Below are the Drude plasma energy and electron–phonon coupling constant of 10 crystals of space group Pm-3m. These were computed, not measured. We used r2SCAN as run in the unnamed code.

| crystal | Drude plasma energy (eV) | electron–phonon coupling λ |
|---|---|---|
| La3MgO | 4.361 | 0.44 |
| Zr4O | 4.742 | 0.42 |
| Sc3AlO | 3.723 | 0.41 |
| Ti4O | 3.958 | 0.39 |
| Sc3GaO | 3.641 | 0.37 |
| Sc3InO | 3.440 | 0.34 |
| LuRh3B | 3.707 | 0.27 |
| Y3MgO | 2.988 | 0.23 |
| Ca3MgO | 3.868 | 0.19 |
| Sc3InN | 2.953 | 0.17 |

A higher Drude plasma energy generally went with a larger electron–phonon coupling constant. This was a tendency, not a strict rule. Compare Ca3MgO with Sc3GaO. The Drude plasma energy of Ca3MgO was 3.868 eV, that of Sc3GaO was 3.641 eV. The electron–phonon coupling constant came to 0.19 and 0.37. So the electron–phonon coupling constant of Ca3MgO was smaller, against the tendency.